# Calculated minimum optical phonon frequency, maximum zone-centre phonon frequency without LO shift and volume per atom for crystals that contain lutetium

Below you will find 14 crystals that contain lutetium, each with its minimum optical phonon frequency, maximum zone-centre phonon frequency without LO shift and volume per atom as calculated in MACE 0.3.16 with MACE-MPA-0.

```
crystal	min. optical phonon at Γ (cm⁻¹)	max. phonon at Γ, no LO shift (cm⁻¹)	volume per atom (Å³)
LuNbPb2O6 (P4/mmm)	-269	747.6	14.7
LaLuGa2O6 (P4/mmm)	-261	762.8	11.5
LuBi2N3 (Immm)	-231	416.5	16.0
LaLu2YO6 (P4/mmm)	-225	787.0	14.9
LaLuSc2O6 (I-42m)	-217	760.1	12.8
LaLuSc2O6 (R32)	-153	661.5	13.0
LaLuMgO4 (I4mm)	-125	761.5	12.7
Lu2BiP (P4/nmm)	27	338.6	27.7
LaLuO3 (P6_3/mmc)	55	576.4	16.2
CeLu2H9 (P-3m1)	61	1187.0	8.4
La3LuO6 (Cm)	61	513.5	15.8
CaLu2ZrCu4 (R-3m)	64	183.2	19.8
Lu2TaNbO8 (C2)	100	788.8	12.1
LuSc2N3 (P-3m1)	141	655.8	12.1
```

There is a tendency for a higher maximum zone-centre phonon frequency without LO shift to go with a smaller volume per atom. It is a tendency, not a strict rule. Compare LaLu2YO6 with LuSc2N3: the maximum zone-centre phonon frequency without LO shift is 787.0 cm⁻¹ for LaLu2YO6 and 655.8 cm⁻¹ for LuSc2N3, so LaLu2YO6 has the higher maximum zone-centre phonon frequency without LO shift. Even so, its volume per atom of 14.9 Å³ is larger than the 12.1 Å³ of LuSc2N3. The volume per atom ranges from 8.4 Å³ for CeLu2H9 up to 27.7 Å³ for Lu2BiP. A negative number in the frequency column should be read as an imaginary frequency. Where one appears, the structure cannot be stable in this form.